The table lists the band gaps of 8 crystals of space group I-4 that contain selenium, calculated with r2SCAN in VASP. Structures come from an earlier relaxation with PBE. Mean atomic mass is fixed by the formula and is not a result of the calculations.

```
crystal	band gap (eV)	mean atomic mass (u)
HfAg2PbSe4	1.68	115
Ag2SnPbSe4	0.71	107
Cu2HgSnSe4	0.00	95
In2CdSe4	1.36	94
In2CuAgSe4	0.00	90
KIn2AgSe4	0.89	87
Cu2ZnSnSe4	0.00	78
ZnAl2Se4	2.72	62
```

No clear trend connects mean atomic mass with band gap in this table.